**The lattice parameter a and density of crystals of space group Pmmm that contain molybdenum**

Here are 9 crystals of space group Pmmm that contain molybdenum with their lattice parameter a and density. None of these numbers were measured. They come from PBE calculations run in SIESTA 5.4.2.

```json
[
  {"crystal": "Hf2VMoSi4", "a (Å)": 3.678, "density (g/cm³)": 8.149},
  {"crystal": "Nb2WMoO8", "a (Å)": 2.829, "density (g/cm³)": 7.051},
  {"crystal": "ZrTi2MoSi4", "a (Å)": 3.614, "density (g/cm³)": 5.260},
  {"crystal": "Ir2WMoO8", "a (Å)": 3.051, "density (g/cm³)": 9.777},
  {"crystal": "NiCuIrMo", "a (Å)": 3.674, "density (g/cm³)": 12.826},
  {"crystal": "CoNiIrMo", "a (Å)": 3.668, "density (g/cm³)": 13.168},
  {"crystal": "AlNiCuMo", "a (Å)": 3.693, "density (g/cm³)": 7.671},
  {"crystal": "AlNi2Cu2IrMo2", "a (Å)": 3.684, "density (g/cm³)": 10.252},
  {"crystal": "TaW2Mo", "a (Å)": 3.209, "density (g/cm³)": 16.213}
]
```

In this set, the lattice parameter a does not track the density. The two seem unrelated. Group the crystals by whether they contain tungsten. The 3 that do have a mean lattice parameter a of 3.030 Å. The others have 3.668 Å. The lattice parameter a ranges from 2.829 Å for Nb2WMoO8 up to 3.693 Å for AlNiCuMo.